### Films that contain aluminium: minimum direct gap, ionisation energy and electron affinity

I calculated the minimum direct gap, ionisation energy and electron affinity for 8 films that contain aluminium with rSCAN, using VASP 6.6.1, and list the results below. The geometries come from a prior relaxation with r2SCAN.

| crystal | crystal structure | film | minimum direct gap (eV) | ionisation energy (eV) | electron affinity (eV) |
|---|---|---|---|---|---|
| Al2GaSb2As(010) | Imm2 | 19.1 Å | 0.95 | 5.053 | 4.31 |
| InAlSb2(11-20) | P3m1 | 6.7 Å | 1.15 | 5.237 | 4.50 |
| Al3Sb2As(010) | Imm2 | 12.7 Å | 1.37 | 5.183 | 4.24 |
| GaAlN2(11-20) | P3m1 | 4.7 Å | 1.93 | 5.687 | 3.76 |
| Al4As3P(010) | Cm | 9.9 Å | 2.17 | 5.828 | 3.81 |
| ScAlN2(11-20) | R3m | 9.8 Å | 2.35 | 4.400 | 2.09 |
| AlBN2(11-20) | R3m | 7.1 Å | 2.73 | 5.073 | 2.52 |
| AlN(10-10) | wurtzite | 16.2 Å | 3.35 | 5.879 | 2.67 |

The minimum direct gap ranges from 0.95 eV for Al2GaSb2As(010) to 3.35 eV for AlN(10-10). As a rule, a larger minimum direct gap goes with a smaller electron affinity here, with some exceptions. The tendency does not hold for AlN(10-10) and ScAlN2(11-20). Although AlN(10-10) has the larger minimum direct gap, 3.35 eV compared with 2.35 eV, its electron affinity of 2.67 eV is larger than the 2.09 eV of ScAlN2(11-20). Taking only the 3 crystals that contain antimony, the mean minimum direct gap is 1.16 eV, compared with 2.51 eV for all other entries.